Calculated c-axis product of resistivity and mean free path, density and c-axis Drude plasma energy of crystals of space group P4/mmm

For 8 crystals of space group P4/mmm, the c-axis product of resistivity and mean free path, density and c-axis Drude plasma energy were computed at the PBE level with VASP 6.6.1. The results are collected in the table.

| crystal | c-axis product of resistivity and mean free path (×10⁻¹⁶ Ω m²) | density (g/cm³) | c-axis Drude plasma energy (eV) |
|---|---|---|---|
| PtIr | 3.6 | 21.363 | 8.71 |
| PdRh | 3.9 | 11.859 | 7.45 |
| CoIr | 4.8 | 16.531 | 7.21 |
| HfNbCN | 7.3 | 10.731 | 7.18 |
| LiMg | 10.1 | 1.286 | 6.90 |
| NiIr | 5.2 | 16.336 | 6.64 |
| Al2CoCu | 11.1 | 5.859 | 5.78 |
| TiCrCN | 5.7 | 5.535 | 5.69 |

The c-axis product of resistivity and mean free path is mostly smaller where the density is higher. Against this trend, the c-axis product of resistivity and mean free path of CoIr (4.8 ×10⁻¹⁶ Ω m²) is larger than that of PdRh (3.9 ×10⁻¹⁶ Ω m²), even though the density of CoIr (16.531 g/cm³) is higher than that of PdRh (11.859 g/cm³). The density ranges from 1.286 g/cm³ for LiMg to 21.363 g/cm³ for PtIr.